Calculated lattice parameter b and lattice parameter c of crystals of space group Ama2

Below are 8 crystals of space group Ama2 with their lattice parameter b and lattice parameter c. The values come from calculations with EAM, run in LAMMPS 22 Jul 2025.

```
crystal  b (Å)  c (Å)
CoCuAg2  9.566   5.49
W3Mo     7.202   7.20
TaW2Mo   7.213   7.21
WMo      7.226   7.23
TaW3     7.251   7.27
TaW      7.266   7.29
TiW3     7.223   7.31
Ta2PtW   7.315   7.41
```

The lattice parameter b is largest for CoCuAg2 (9.566 Å) and smallest for W3Mo (7.202 Å). The lattice parameter c varies without a clear pattern as the lattice parameter b changes.